### Crystals that contain rhodium: calculated Poisson's ratio, Debye temperature, Young's modulus and density

The Poisson's ratio, Debye temperature, Young's modulus and density of 14 crystals that contain rhodium were determined by SevenNet-l3i5 calculations in SevenNet and are presented below.

```
crystal      structure  Poisson's ratio  elastic Debye temperature (K)  Young's modulus (GPa)  density (g/cm³)
Al4CuRh           I422             0.41                          283.4                  61.13              5.0
Fe3Rh3Si2Ge        P-6             0.38                          311.9                 110.57              8.1
Cr3Rh5            Amm2             0.38                          346.1                 171.13             10.4
Al3NiRhRu         P4mm             0.37                          393.0                 151.31              7.2
Cu2PtRh            R3m             0.36                          303.8                 164.82             12.9
Al6NiRh2Ru3       Immm             0.36                          414.4                 176.78              7.6
NaLi2Rh3O6        C2/m             0.36                          408.1                 112.64              5.9
Al2Cu2Rh           R3m             0.35                          372.6                 131.64              6.8
TiRh7            Fm-3m             0.34                          386.6                 236.00             11.2
Ta2Al3Rh      P6_3/mmc             0.34                          330.9                 158.75              9.7
Al2RhRu           P2/m             0.34                          427.4                 196.95              7.9
CoRhIr2           C2/m             0.33                          358.9                 291.95             16.6
CoRh           WC type             0.32                          377.0                 195.56             10.7
CoRh              Imma             0.30                          405.4                 223.24             10.8
```

Crystals with a higher Young's modulus tend to have a higher density. One departure from the trend concerns Al2RhRu and Cu2PtRh: the Young's modulus of Al2RhRu is higher (196.95 GPa versus 164.82 GPa), yet its density (7.9 g/cm³) is lower than that of Cu2PtRh (12.9 g/cm³).

The mean density is 12.7 g/cm³ for the 3 crystals that contain cobalt and 8.4 g/cm³ for all others. The highest density in the table, 16.6 g/cm³, belongs to CoRhIr2, and the lowest, 5.0 g/cm³, to Al4CuRh.